## Calculated density, formation energy and volume per atom for crystals of space group P2_13 that contain germanium

This record gives calculated density, formation energy and volume per atom for 8 crystals of space group P2_13 that contain germanium. The calculations were run in VASP with r2SCAN. The mean atomic mass listed was obtained from the formula of each crystal.

| crystal | mean atomic mass (u) | density (g/cm³) | formation energy (eV/atom) | volume per atom (Å³) |
|---|---|---|---|---|
| BaPtGe | 135.0 | 8.59 | -1.030 | 26.09 |
| ReGe | 129.4 | 14.60 | 0.149 | 14.71 |
| RhGe | 87.8 | 9.86 | -0.495 | 14.78 |
| RuGe | 86.8 | 10.07 | -0.271 | 14.32 |
| MoGe | 84.3 | 9.10 | -0.080 | 15.37 |
| CuGe | 68.1 | 7.67 | 0.297 | 14.75 |
| TiGe | 60.2 | 6.14 | -0.471 | 16.30 |
| WGeO4 | 53.4 | 5.54 | -1.889 | 16.02 |

As a rule, where the density was higher, the volume per atom was smaller. Against the tendency, BaPtGe shows a higher density than WGeO4 (8.59 g/cm³ vs. 5.54 g/cm³), while its volume per atom is larger (26.09 Å³ vs. 16.02 Å³). BaPtGe came out denser than WGeO4 despite a larger volume per atom. With density defined as mean atomic mass over volume per atom, this followed from its heavier atoms, 135.0 u on average compared with 53.4 u.